For 15 crystals of space group P4/mmm that contain lanthanum, the longitudinal speed of sound, density and Debye temperature were calculated with MACE-MPA-0 using MACE. The results are given below.

```
crystal     longitudinal speed of sound (km/s)  density (g/cm³)  elastic Debye temperature (K)
LaTi2AgO6                                  7.1             6.04                          536.7
La2NiSiO6                                  7.0             6.73                          588.5
KLaTi2O6                                   7.9             5.03                          635.4
LaTiSO2                                    6.3             5.50                          419.9
NaLaHf2O6                                  6.2             7.38                          454.6
LiLaSn2O6                                  6.5             5.90                          488.6
CsLaHf2O6                                  5.9             8.31                          446.7
LaAl2SbO6                                  7.2             6.24                          618.8
La2Ga8Co                                   4.3             6.70                          314.6
KLaSn2O6                                   6.5             6.15                          504.0
RbLaRu2O6                                  6.1             6.73                          416.6
NaLaSn2O6                                  6.5             6.05                          490.1
AcLa                                       2.5             7.40                          143.6
LaYAl2O6                                   7.8             5.87                          686.8
La3Al2CoO9                                 6.8             6.62                          572.6
```

CsLaHf2O6 shows the highest density, 8.31 g/cm³, while KLaTi2O6 shows the lowest density, 5.03 g/cm³. Crystals with a higher longitudinal speed of sound tend to have a lower density. LaAl2SbO6 and LaTiSO2 run against this tendency: LaAl2SbO6 has the higher longitudinal speed of sound (7.2 km/s against 6.3 km/s), yet its density is higher (6.24 g/cm³ against 5.50 g/cm³). Crystals that contain titanium, 3 in number, average a density of 5.52 g/cm³. The rest average 6.67 g/cm³. In the series LiLaSn2O6 5.90 g/cm³, NaLaSn2O6 6.05 g/cm³, KLaSn2O6 6.15 g/cm³, one element is replaced by the next one down its group, and the density rises at each step. Whether every crystal listed here can be synthesized is not shown by calculations of this kind. Some are known only as hypothetical structures.